Calculated lattice parameter c, band gap and lattice parameter b of crystals of space group C222

The table lists the lattice parameter c, band gap and lattice parameter b of 9 crystals of space group C222, calculated with PW91 in GPAW 26.7.0.

```
crystal,c (Å),band gap (eV),b (Å)
TiV2Si6,6.4426,0.0,8.02
TiMo2Si6,6.5046,0.0,8.12
Si2CO6,5.2929,5.9,8.19
TiTa2Si6,6.6071,0.0,8.31
TiNb2Si6,6.6131,0.0,8.32
Hf2TiSi6,6.7872,0.0,8.54
TiSi2O6,5.8686,4.1,9.50
Si2SnO6,5.9153,3.3,9.62
HfSi2O6,6.0404,5.0,9.93
```

Of the crystals listed, Hf2TiSi6 has the largest lattice parameter c, at 6.7872 Å, and Si2CO6 the smallest, at 5.2929 Å. A larger band gap mostly goes with a smaller lattice parameter c. One departure from this is found for HfSi2O6 compared with TiSi2O6. The band gap is larger for HfSi2O6 (5.0 eV against 4.1 eV), but the lattice parameter c is larger (6.0404 Å against 5.8686 Å). The series TiV2Si6 6.4426 Å, TiNb2Si6 6.6131 Å, TiTa2Si6 6.6071 Å, in which one element is exchanged down its group, shows the lattice parameter c rising at some steps and falling at others. Among the 4 crystals that contain oxygen, the lattice parameter c averages 5.7793 Å, against 6.5909 Å among the others.